Computed defect formation energy and gap between filled and empty levels for point defects in crystals that contain titanium

Using PBE in VASP 6.6.1, defect formation energy and gap between filled and empty levels were calculated for 9 point defects in crystals that contain titanium, and the table gives the results.

\begin{tabular}{lrrrr}
\hline
crystal & crystal structure & defect & defect formation energy (eV) & gap between filled and empty levels (eV) \\
\hline
MgTi2GeO6 & R3 & Ge vacancy, cell of 39 atoms & -0.51 & 1.3 \\
TiPtSi & Pnma & Pt-on-Ti antisite, cell of 24 atoms & 1.85 & 0.0 \\
TiMnO3 & R-3 & Mn vacancy, cell of 39 atoms & 1.97 & 0.0 \\
Ba2TiO4 & I4/mmm & H interstitial, cell of 36 atoms & 2.39 & 0.8 \\
Sr2TiSnO6 & I4/m & O vacancy (4-fold site), cell of 29 atoms & 3.69 & 1.6 \\
PbTiO3 & P4mm & Pb vacancy, +0.5\% biaxial strain in the (001) plane, cell of 29 atoms & 4.37 & 0.0 \\
HfTiPb2O6 & I4mm & O vacancy (next to 1 Hf), cell of 29 atoms & 4.93 & 0.2 \\
ZrTiPb2O6 & Pmm2 & O vacancy (next to 1 Ti and 1 Zr), cell of 29 atoms & 5.00 & 0.8 \\
Ti3Se2O4 & C2 & O vacancy (site 2 of 3), cell of 26 atoms & 5.90 & 0.6 \\
\hline
\end{tabular}

The gap between filled and empty levels does not follow the defect formation energy in any clear way across these crystals. A mean defect formation energy of 4.77 eV belongs to the 3 crystals that contain lead. For the remaining crystals it is 2.55 eV.

All defects here are neutral. Their energies refer to atoms exchanged with the pure elements.